**Calculated mean nearest-neighbour distance and band gap of crystals that contain aluminium**

For 13 crystals that contain aluminium we computed the mean nearest-neighbour distance and band gap at the LDA level in CP2K 2026.2. The results are given in the following table.

| crystal | mean nearest-neighbour distance (Å) | band gap (eV) |
|---|---|---|
| AlF3 (ReO3 type) | 1.783 | 7.58 |
| AlPO4 (P6_422) | 1.556 | 5.51 |
| Sc2AlGaO6 (R3) | 1.922 | 4.88 |
| AlB2N3 (Fmm2) | 1.485 | 2.25 |
| ScAlN2 (P-4m2) | 1.950 | 1.98 |
| AlGa2As2P (Imm2) | 2.395 | 1.13 |
| AlGaIn2AsP3 (Cm) | 2.416 | 0.92 |
| YAlN2 (P4/mmm) | 2.259 | 0.63 |
| Al3GaSb4 (Pm) | 2.632 | 0.59 |
| Al2GaIn2Sb5 (Imm2) | 2.665 | 0.43 |
| AlCdBiTe (R3m) | 2.699 | 0.24 |
| AlGa3In2P6 (Cm) | 2.397 | 0.00 |
| Al2In2As3N (Amm2) | 2.244 | 0.00 |

The largest mean nearest-neighbour distance in the table belongs to AlCdBiTe (2.699 Å), and the smallest to AlB2N3 (1.485 Å). As a rule of thumb for this table, the larger the mean nearest-neighbour distance, the smaller the band gap, although the trend is not strict. The trend does not hold for AlGaIn2AsP3 and Al2In2As3N. The mean nearest-neighbour distance is 2.416 Å for AlGaIn2AsP3 and 2.244 Å for Al2In2As3N, while the band gap is 0.92 eV for AlGaIn2AsP3, which is larger than the 0.00 eV of Al2In2As3N.